Computed maximum shift of a host atom and outward shift of the neighbours of selected point defects in crystals that contain arsenic

Calculations were carried out with UPET at the PET-OMat-S level for 7 point defects in crystals that contain arsenic. The maximum shift of a host atom and outward shift of the neighbours obtained are listed below.

| crystal | crystal structure | defect | max. shift of a host atom (Å) | mean outward shift of neighbours (Å) |
|---|---|---|---|---|
| Al5As4P | R3m | P-on-As antisite (site 3 of 4), cell of 40 atoms | 0.08 | -0.06 |
| Tl3AsSe3 | R3m | Se vacancy, cell of 27 atoms | 0.36 | -0.12 |
| TaNb3AsP3 | Cm | P-on-Nb antisite (site 1 of 3), cell of 24 atoms | 0.12 | 0.00 |
| Al4SbAsP2 | P-42m | As vacancy, cell of 31 atoms | 0.57 | -0.28 |
| Ga2AsP | R3m | Ga-on-P antisite, cell of 28 atoms | 0.08 | 0.06 |
| MgBe2As2 | P-3m1 | Be-on-Mg antisite, cell of 45 atoms | 0.14 | -0.02 |
| VBi2AsO8 | I-4 | V-on-Bi antisite (site 2 of 2), cell of 24 atoms | 0.17 | -0.06 |

The extremes of the outward shift of the neighbours are given by the Ga-on-P antisite in Ga2AsP with 0.06 Å at the upper end and by the As vacancy in Al4SbAsP2 with -0.28 Å at the lower end. The outward shift of the neighbours and the maximum shift of a host atom are found to change in opposite directions in most cases. Not every pair fits. For the P-on-Nb antisite in TaNb3AsP3 the outward shift of the neighbours is 0.00 Å and the maximum shift of a host atom is 0.12 Å. For the P-on-As antisite in Al5As4P they are -0.06 Å and 0.08 Å. The maximum shift of a host atom of the P-on-Nb antisite in TaNb3AsP3 is larger, although its outward shift of the neighbours is larger.